### Calculated ionisation energy, mean nearest-neighbour distance, band gap and surface energy of films with (11-20) faces

The table lists the ionisation energy, mean nearest-neighbour distance, band gap and surface energy of 10 films with (11-20) faces, as calculated with HSE06 in the unnamed plane-wave code.

```
crystal,crystal structure,film,ionisation energy (eV),mean nearest-neighbour distance (Å),band gap (eV),surface energy (J/m²)
CaSnO3(11-20),R-3,5.5 Å,6.992,2.05,3.9,1.14
Hf2CN4(11-20),P-3m1,8.8 Å,5.572,1.70,2.9,1.41
ZrGe2O6(11-20),P-31m,9.8 Å,8.666,1.86,5.4,1.26
SrMg2As2(11-20),P-3m1,8.8 Å,4.638,2.72,1.9,0.82
MgZn2P2(11-20),P-3m1,7.8 Å,4.998,2.44,1.6,0.81
Zn4CdTeSe4(11-20),R3m,8.2 Å,6.010,2.46,2.4,0.22
Ca2SF2(11-20),P-3m1,9.7 Å,5.220,2.39,3.9,0.73
GaCdSbSe(11-20),R3m,15.1 Å,5.340,2.55,1.5,0.39
CdCN2(11-20),R-3m,8.8 Å,5.605,1.49,3.3,0.46
Sr2ScBiO6(11-20),R-3,8.7 Å,6.842,2.10,2.8,1.12
```

The band gap is largest for ZrGe2O6(11-20), at 5.4 eV, and smallest for GaCdSbSe(11-20), at 1.5 eV. On the whole, a larger mean nearest-neighbour distance goes together with a smaller band gap in this table. The tendency does not hold for every pair. For Ca2SF2(11-20), the mean nearest-neighbour distance is larger than for Hf2CN4(11-20) (2.39 Å and 1.70 Å), but the band gap is larger (3.9 eV and 2.9 eV).